Calculation record: surface energy and mean nearest-neighbour distance of films with (001) faces

Listed below are 11 films with (001) faces with their surface energy and mean nearest-neighbour distance, calculated in SevenNet at the SevenNet-0 level.

| crystal | crystal structure | film | surface energy (J/m²) | mean nearest-neighbour distance (Å) |
|---|---|---|---|---|
| NiBi2(001) | C2/m | 10.9 Å | 0.2 | 2.6632 |
| InN(001) | rock salt | 11.6 Å | 0.3 | 2.3046 |
| CaSe(001) | rock salt | 14.7 Å | 0.3 | 2.9484 |
| Ti2FeS4(001) | C2/m | 10.5 Å | 0.4 | 2.3120 |
| LaBi(001) | rock salt | 10.0 Å | 0.4 | 3.2811 |
| TiSe(001) | Pnma | 12.3 Å | 0.7 | 2.5405 |
| TiO2(001) | Pbcn | 4.9 Å | 0.7 | 1.8180 |
| Al2O3(001) | C2/m | 10.9 Å | 1.3 | 1.7780 |
| MgSiO3(001) | C2/m | 11.0 Å | 1.4 | 1.7046 |
| ZrO2(001) | P4_2/mnm | 8.1 Å | 1.7 | 2.0306 |
| TiC(001) | rock salt | 17.2 Å | 1.9 | 2.1335 |

As a tendency, the crystals with the higher surface energies have the smaller mean nearest-neighbour distances. TiC(001) and Al2O3(001) depart from this tendency. The surface energy of TiC(001) is higher (1.9 J/m² against 1.3 J/m²), but its mean nearest-neighbour distance is larger (2.1335 Å against 1.7780 Å).

LaBi(001) and NiBi2(001) form another exception. Of the two, LaBi(001) has the higher surface energy, 0.4 J/m² against 0.2 J/m², but its mean nearest-neighbour distance of 3.2811 Å is larger than the 2.6632 Å of NiBi2(001). The mean nearest-neighbour distance is largest for LaBi(001), at 3.2811 Å, and smallest for MgSiO3(001), at 1.7046 Å.